Values of density of states near the Fermi level and volume per atom for 6 crystals of space group P4/mmm follow. They were calculated with r2SCAN in the unnamed plane-wave code. The formula alone gives the mean atomic mass. It is not a calculated result.

```
crystal,mean atomic mass (u),DOS within 0.2 eV of the Fermi level (states/eV per atom),volume per atom (Å³)
Mg2AgPd,66,0.33,16.88
Nb4WMo5,104,0.57,16.50
AgRu3,103,1.24,14.45
Sr2NbFeO6,42,0.12,12.65
Al5Fe3,38,0.54,12.23
K2RuMoO6,37,0.32,11.85
```

Crystals with a higher density of states near the Fermi level mostly have a higher mean atomic mass. AgRu3 is an exception: its density of states near the Fermi level is higher than that of Nb4WMo5 (1.24 states/eV per atom against 0.57 states/eV per atom), yet its mean atomic mass is lower (103 u against 104 u). At 1.24 states/eV per atom, the density of states near the Fermi level of AgRu3 is the highest density of states near the Fermi level in the table. At 0.12 states/eV per atom, that of Sr2NbFeO6 is the lowest density of states near the Fermi level.